This section treats 9 aluminium vacancies in crystals that contain nitrogen. The table gives their maximum shift of a host atom, outward shift of the neighbours, maximum gap near the Fermi level and maximum atomic spin moment, each computed with PBEsol in VASP 6.6.1.

| crystal | crystal structure | defect | max. shift of a host atom (Å) | mean outward shift of neighbours (Å) | max. gap near the Fermi level (eV) | max. spin moment of an atom (μB) |
|---|---|---|---|---|---|---|
| InAlN2 | I-42d | Al vacancy, cell of 31 atoms | 0.3 | 0.25 | 0.3 | 0.444 |
| Al2Ga2InN5 | Cm | Al vacancy (site 2 of 2), cell of 29 atoms | 0.3 | 0.25 | 1.1 | 0.480 |
| Al4GaInN6 | Cm | Al vacancy (site 4 of 4), cell of 35 atoms | 0.3 | 0.21 | 1.6 | 0.445 |
| AlGa2N3 | I-4m2 | Al vacancy, cell of 29 atoms | 0.2 | 0.23 | 1.8 | 0.412 |
| ScAl2Ga3N6 | Cm | Al vacancy (site 1 of 2), cell of 35 atoms | 0.3 | 0.23 | 2.0 | 0.486 |
| La3Al3N2O6 | Cm | Al vacancy (3-fold site), cell of 27 atoms | 1.7 | 0.11 | 2.3 | 0.262 |
| Al3BN4 | P-42m | Al vacancy (site 1 of 2), +2.4% biaxial strain in the (001) plane, cell of 31 atoms | 0.2 | 0.18 | 2.4 | 0.418 |
| Al5GaN6 | P31m | Al vacancy (site 2 of 2), cell of 35 atoms | 0.2 | 0.19 | 2.8 | 0.426 |
| AlN | rock salt | Al vacancy, +0.8% biaxial strain in the (111) plane, cell of 31 atoms | 0.1 | 0.09 | 4.3 | 0.063 |

For the maximum gap near the Fermi level, the Al vacancy in AlN marks the upper end of the table at 4.3 eV, and the Al vacancy in InAlN2 marks the lower end at 0.3 eV. As a rule, though not without exception, the crystals with the larger maximum gap near the Fermi level show the smaller outward shift of the neighbours.

One exception concerns the Al vacancy in Al5GaN6 and the Al vacancy in La3Al3N2O6: the Al vacancy in Al5GaN6 has the larger maximum gap near the Fermi level, 2.8 eV compared with 2.3 eV, but its outward shift of the neighbours, 0.19 Å, is larger than the 0.11 Å of the Al vacancy in La3Al3N2O6. The mean maximum gap near the Fermi level is 1.0 eV among the 3 crystals that contain indium and 2.6 eV among the others.